**Calculated density, lattice parameter a and Debye temperature for crystals of space group Pm-3**

This entry lists 10 crystals of space group Pm-3 together with their density, lattice parameter a and Debye temperature, which I obtained from r2SCAN calculations in the unnamed plane-wave code.

```
crystal,density (g/cm³),a (Å),elastic Debye temperature (K)
Ti6AlNi,4.9,5.008,353
V6SiSn,6.8,4.810,387
Nb6AlIr,9.4,5.161,411
Nb6BiSb,9.8,5.318,354
Nb6CoRh,9.0,5.104,414
V6CoRh,7.5,4.686,556
V6SnSb,7.6,4.920,389
Ta6AlNi,14.5,5.121,323
V6AlSn,6.5,4.860,396
V6GeSn,7.3,4.838,177
```

The highest density here belongs to Ta6AlNi, at 14.5 g/cm³. At the other end is Ti6AlNi, with 4.9 g/cm³. On the whole, the density is higher where the lattice parameter a is larger.

An exception I find is Ti6AlNi, whose lattice parameter a (5.008 Å) is larger than that of V6CoRh (4.686 Å) while its density (4.9 g/cm³) is lower than that of V6CoRh (7.5 g/cm³). The 5 crystals that contain vanadium have a mean density of 7.1 g/cm³, the others one of 9.5 g/cm³.